# Computed Poisson's ratio, elastic constant C12 and elastic constant C33 for crystals that contain magnesium

The table below lists the Poisson's ratio, elastic constant C12 and elastic constant C33 of 10 crystals that contain magnesium, calculated with PET-OMat-S+D3(BJ) in UPET.

| crystal | structure | Poisson's ratio | C12 (GPa) | C33 (GPa) |
|---|---|---|---|---|
| SrMgSe2 | R-3m | 0.2622 | 36.79 | 93 |
| MgHgTe2 | R3m | 0.3630 | 31.24 | 57 |
| MgCdPb2P4 | I-4 | 0.3279 | 45.55 | 70 |
| Mg3Te2Se | P3m1 | 0.3680 | 33.46 | 65 |
| MgGeN2 | R-3m | 0.1649 | 97.75 | 435 |
| MgZn2Cd2Te5 | R3m | 0.3468 | 31.59 | 74 |
| MgCd2Te3 | I-4m2 | 0.3689 | 24.14 | 45 |
| Mg3ZnO4 | R-3m | 0.2433 | 92.94 | 337 |
| MgGa2Se4 | R-3m | 0.3254 | 34.20 | 36 |
| MgSn2I3Br3 | P-31m | 0.3383 | 22.15 | 40 |

The Poisson's ratio ranges from 0.1649 for MgGeN2 to 0.3689 for MgCd2Te3. In most cases, a higher Poisson's ratio is accompanied by a lower elastic constant C12. The tendency does not hold for Mg3Te2Se and MgSn2I3Br3. The Poisson's ratio is 0.3680 for Mg3Te2Se and 0.3383 for MgSn2I3Br3, but the elastic constant C12 of Mg3Te2Se, 33.46 GPa, is higher than the 22.15 GPa of MgSn2I3Br3.